Calculated defect formation energy and density of states near the Fermi level for a set of point defects in crystals that contain iridium

For 7 point defects in crystals that contain iridium, the defect formation energy and density of states near the Fermi level given here were obtained from calculations with r2SCAN, performed in VASP 6.6.1.

```
crystal      crystal structure                                                      defect  defect formation energy (eV)  DOS within 0.4 eV of the Fermi level (states/eV per atom)
Al6Cu5Ir                  Pmmm        Cu vacancy (next to 8 Al and 6 Cu), cell of 23 atoms                          0.38                                                       0.24
Ir2RuSi6                 P-3m1  Si vacancy (next to 1 Ir, 3 Ru and 6 Si), cell of 35 atoms                          0.91                                                       0.40
Hf4Ti3IrSi8                 Pm           Hf-on-Ti antisite (site 1 of 3), cell of 32 atoms                         −0.06                                                       0.40
Sr3Ir2O7                  Ccce                            H interstitial, cell of 49 atoms                          0.18                                                       0.44
AlIr                      R-3m                            H interstitial, cell of 33 atoms                          0.82                                                       0.47
Ir5Ru3                    Amm2                  Ru vacancy (site 2 of 3), cell of 31 atoms                          1.66                                                       0.98
Ir                         hcp                           Ir interstitial, cell of 37 atoms                          9.67                                                       1.10
```

Of all the entries, the Ir interstitial in Ir shows the highest density of states near the Fermi level (1.10 states/eV per atom), while the Cu vacancy in Al6Cu5Ir shows the lowest density of states near the Fermi level (0.24 states/eV per atom). The defect formation energy and the density of states near the Fermi level vary largely in the same direction: a higher defect formation energy usually coincides with a higher density of states near the Fermi level. The Cu vacancy in Al6Cu5Ir and the Hf-on-Ti antisite in Hf4Ti3IrSi8 do not follow the tendency. The defect formation energy is 0.38 eV for the Cu vacancy in Al6Cu5Ir and −0.06 eV for the Hf-on-Ti antisite in Hf4Ti3IrSi8, so higher for the Cu vacancy in Al6Cu5Ir, while the density of states near the Fermi level of the Cu vacancy in Al6Cu5Ir (0.24 states/eV per atom) is lower than that of the Hf-on-Ti antisite in Hf4Ti3IrSi8 (0.40 states/eV per atom). All defects considered are neutral, with energies given relative to the pure elements as the source and sink of atoms.